### A table of density and lattice parameter a for crystals of space group P4/nmm that contain arsenic

For 14 crystals of space group P4/nmm that contain arsenic, the density and lattice parameter a were calculated with PET-MAD-S 1.6. The calculations were done in UPET 0.3.1. The table shows the results. Unlike the other values, the mean atomic mass is not a result of the calculations. It is taken from the formula.

\begin{tabular}{lrrr}
\hline
crystal & density (g/cm³) & a (Å) & mean atomic mass (u) \\
\hline
NbSiAs & 6.674 & 3.51 & 65.3 \\
YInPt2As & 10.675 & 4.67 & 133.8 \\
BaCdAsF & 6.079 & 4.41 & 85.9 \\
ZrCuSiAs & 6.604 & 3.66 & 64.4 \\
KMgAs & 2.862 & 4.55 & 46.1 \\
MoSiAs & 7.288 & 3.44 & 66.3 \\
CaCuAs & 5.092 & 4.16 & 59.5 \\
SrPt2As2 & 10.401 & 4.48 & 125.5 \\
NaMgAs & 2.976 & 4.39 & 40.7 \\
CuHgAs & 10.169 & 3.90 & 113.0 \\
Cu2As & 8.033 & 3.78 & 67.3 \\
WSiAs & 10.393 & 3.48 & 95.6 \\
NiRhAs & 10.016 & 3.58 & 78.8 \\
RbCaAs & 3.172 & 5.15 & 66.8 \\
\hline
\end{tabular}

RbCaAs has a lattice parameter a of 5.15 Å. This is the largest lattice parameter a in the table. MoSiAs has the smallest lattice parameter a, at 3.44 Å. There is no obvious pattern linking the lattice parameter a to the density in these data. I split the table into two groups. The 4 crystals that contain silicon have a mean lattice parameter a of 3.52 Å. For the rest, the mean is 4.31 Å.